Calculated density of states near the Fermi level and mean nearest-neighbour distance across films with (311) faces

Below are 7 films with (311) faces. For each one the table gives the density of states near the Fermi level and mean nearest-neighbour distance, as calculated with PBE in VASP.

| crystal | crystal structure | film | DOS within 0.2 eV of the Fermi level (states/eV per atom) | mean nearest-neighbour distance (Å) |
|---|---|---|---|---|
| FeAu4(311) | – | 12 Å, Fe at the surface | 0.8 | 2.74 |
| NiAs2(311) | fluorite | 8.8 Å | 0.5 | 2.43 |
| Au(311) | – | 12 Å, Au at the surface | 0.3 | 2.86 |
| Ni(311) | fcc | 9.5 Å | 1.7 | 2.43 |
| CoAu4(311) | – | 12 Å, Co at the surface | 0.9 | 2.72 |
| Be2B(311) | antifluorite | 11.0 Å | 0.3 | 1.91 |
| AlAu4(311) | – | 12 Å, Al at the surface | 0.3 | 2.70 |

In this table, density of states near the Fermi level and mean nearest-neighbour distance show no clear relation to each other. For mean nearest-neighbour distance, the extremes are Au(311) (2.86 Å), with the largest value, and Be2B(311) (1.91 Å), with the smallest value.